## Calculated band gaps of crystals that contain oxygen

I calculated the band gaps of 17 crystals that contain oxygen with LDA in GPAW and list the results in the table below. Before these calculations, I relaxed the crystal structures with a different method, HSE06. Unlike the other columns, the mean atomic mass requires no calculation and is derived from the formula alone.

```
crystal     structure  mean atomic mass (u)  band gap (eV)
Ba2LuRuO6       Fm-3m                  64.7          0.000
WO3         ReO3 type                  58.0          0.296
WO3            P6/mmm                  58.0          0.545
BaSrScBiO6         R3                  57.5          2.205
Ba3HfTi2O9      P-3m1                  55.3          2.114
Ag2MoO4        spinel                  53.7          1.794
SnO2         fluorite                  50.2          0.279
LuVO4        I4_1/amd                  48.3          2.920
BaSrGe2O6       Fm-3m                  46.6          0.000
YMgNO          P4/mmm                  35.8          0.990
CaNbNO2          P4mm                  35.8          1.822
Zn4SiGeO8         I-4                  35.0          2.280
MgScNO         P4/mmm                  24.8          0.767
CaAl2O4        P2_1/m                  22.6          4.950
SiO2             C2/m                  20.0          5.822
SiO2           C222_1                  20.0          5.446
Li8TiSnO8        Amm2                  19.4          3.469
```

Across the table, the band gap and the mean atomic mass broadly move in opposite directions. An exception: BaSrScBiO6 has a larger band gap than BaSrGe2O6 (2.205 eV against 0.000 eV), yet its mean atomic mass of 57.5 u is higher than the 46.6 u of BaSrGe2O6. Averaged over the 3 crystals that contain silicon, the band gap is 4.516 eV. The remaining crystals average 1.582 eV.